Given: the change in volume per atom and maximum gap near the Fermi level of 16 magnesium-doped crystals, as calculated with PBEsol in VASP 6.6.1.

| crystal | crystal structure | defect | change in volume (%) | max. gap near the Fermi level (eV) |
|---|---|---|---|---|
| Al2SiO5 | P-1 | Mg-doped, cell of 32 atoms | 1.831 | 5.47 |
| BaSrTiSnO6 | F-43m | Mg-doped, cell of 40 atoms | 0.111 | 2.90 |
| GaN | Cmc2_1 | Mg-doped, −1.2% biaxial strain in the (11-20) plane, cell of 32 atoms | 0.583 | 2.04 |
| BiVO4 | I4_1/a | Mg-doped, cell of 24 atoms | −5.368 | 1.95 |
| Al2GaInN4 | Pm | Mg-doped, cell of 32 atoms | 0.692 | 1.76 |
| Zn5Cd3S8 | P3m1 | Mg-doped, cell of 48 atoms | 0.676 | 1.29 |
| Al2InP3 | P3m1 | Mg-doped, cell of 24 atoms | −0.781 | 1.13 |
| ZnCdSe2 | P-4m2 | Mg-doped, cell of 32 atoms | 0.954 | 0.80 |
| CdTe | zinc blende | Mg-doped, cell of 32 atoms | −0.109 | 0.75 |
| Ga2InN3 | P6_3mc | Mg-doped, cell of 36 atoms | 0.481 | 0.73 |
| AlInAs2 | P3m1 | Mg-doped, cell of 36 atoms | 0.579 | 0.56 |
| Y2Sc5InN8 | C222 | Mg-doped, cell of 32 atoms | −0.132 | 0.53 |
| AlInCu2O4 | P-3m1 | Mg-doped, cell of 32 atoms | 1.250 | 0.41 |
| CsRbInAgBr6 | F-43m | Mg-doped, cell of 40 atoms | 0.492 | 0.40 |
| Li6BiSb | R-3m | Mg-doped, −0.5% biaxial strain in the (0001) plane, cell of 32 atoms | 0.977 | 0.38 |
| La2AlFeO6 | R-3 | Mg-doped, cell of 40 atoms | 1.341 | 0.33 |

No clear link between maximum gap near the Fermi level and change in volume per atom appears in these data. At 1.831 %, the change in volume per atom of Mg-doped Al2SiO5 is the largest. At −5.368 %, that of Mg-doped BiVO4 is the smallest.